The table lists the bulk modulus and minimum optical phonon frequency of 15 crystals that contain sodium, which I calculated with PET-MAD-S 1.6 in UPET 0.3.1.

```
crystal                    bulk modulus (GPa)  min. optical phonon at Γ (cm⁻¹)
Cs2NaBr3 (P-3m1)                         14.8                               39
Na6BiP (P-6m2)                           21.4                               54
NaLiBr2 (P4/mmm)                         24.4                               22
Na3Li3As2 (P3m1)                         26.1                               52
NaAg4I5 (C2/m)                           30.3                               31
NaScBi2Sb2 (Amm2)                        33.2                               23
NaYTeSe (R3m)                            34.0                              105
NaAgBr2 (P4/mmm)                         35.0                               45
NaAgAs (P6_3/mmc)                        55.0                              -59
NaSbF4 (R-3m)                            56.0                             -135
NaZn3Al (P6/mmm)                         56.9                               69
NaLiNb2O4 (P-3m1)                       135.8                               72
NaMoN3 (cubic perovskite)               154.7                             -332
NaYCu5Ir5 (Cmm2)                        155.6                               64
Na2TiCrO6 (P4/mmm)                      177.5                             -460
```

The minimum optical phonon frequency ranges from -460 cm⁻¹ for Na2TiCrO6 to 105 cm⁻¹ for NaYTeSe. In this table I see no clear relation between the bulk modulus and the minimum optical phonon frequency. The bulk modulus hardly separates NaMoN3 (154.7 GPa) from NaYCu5Ir5 (155.6 GPa), but the minimum optical phonon frequency does, at -332 cm⁻¹ and 64 cm⁻¹. Where the table gives a negative phonon frequency, the frequency is in fact imaginary, which tells me the structure is not stable in this form.